Calculated values of elastic constant C44, bulk modulus, maximum atomic spin moment and degree of spin polarisation near the Fermi level for crystals of three elements

For 6 crystals of three elements, I calculated the elastic constant C44, bulk modulus, maximum atomic spin moment and degree of spin polarisation near the Fermi level with PBEsol as implemented in VASP. The results are collected in the following table.

```
crystal                C44 (GPa)  bulk modulus (GPa)  max. spin moment of an atom (μB)  degree of spin polarisation (%)
MnCo2Si (Heusler)            160              245.33                               2.9                             97.0
MnNiSb (half-Heusler)         60              127.53                               3.6                             93.5
VFe2Si (Heusler)             132              269.83                               0.4                             79.7
NaTiO2 (R-3m)                 72              134.47                               0.5                             48.7
TaCrC2 (P4/mmm)              151              285.43                               2.0                             46.5
CeIr3B (Pm-3m)                40              241.28                               0.2                             38.5
```

TaCrC2 has the highest bulk modulus in the table, at 285.43 GPa, while the lowest bulk modulus, 127.53 GPa, belongs to MnNiSb. In general, the bulk modulus is higher where the elastic constant C44 is higher, though not in every case. The tendency does not hold for MnCo2Si and VFe2Si. The elastic constant C44 of MnCo2Si is higher (160 GPa, against 132 GPa for VFe2Si). Its bulk modulus is lower (245.33 GPa, against 269.83 GPa).